### A comparison of densities of states near the Fermi level among crystals of space group P2/m

Here we give the densities of states near the Fermi level for 10 crystals of space group P2/m. These are calculated values, obtained with PBE in FLEUR. All calculations start from structures previously relaxed with r2SCAN. Mean atomic masses were not computed in this study but derived from the formulas.

```
crystal,DOS within 0.2 eV of the Fermi level (states/eV per atom),mean atomic mass (u)
Ta5Nb,1.33,166.28
TiTaMo4,0.79,102.10
HfWTe2Se2,0.59,129.25
HfTaNb2N4,0.40,75.16
TiMo3N4,0.43,48.97
WMoN,0.56,97.93
Ta5W3,0.78,182.03
ZrTi2MoC4,0.39,41.37
HfMo3N4,0.44,65.30
TiNbMo4,0.77,87.43
```

There is a general trend for the density of states near the Fermi level and the mean atomic mass to rise together, although it does not hold for every crystal. The trend has exceptions. Ta5Nb has a higher density of states near the Fermi level than Ta5W3 (1.33 states/eV per atom against 0.78 states/eV per atom), yet its mean atomic mass, 166.28 u, is lower than that of Ta5W3, 182.03 u. The density of states near the Fermi level ranges from 0.39 states/eV per atom for ZrTi2MoC4 to 1.33 states/eV per atom for Ta5Nb. These results say nothing about whether each crystal can be made, and some of them exist only on paper.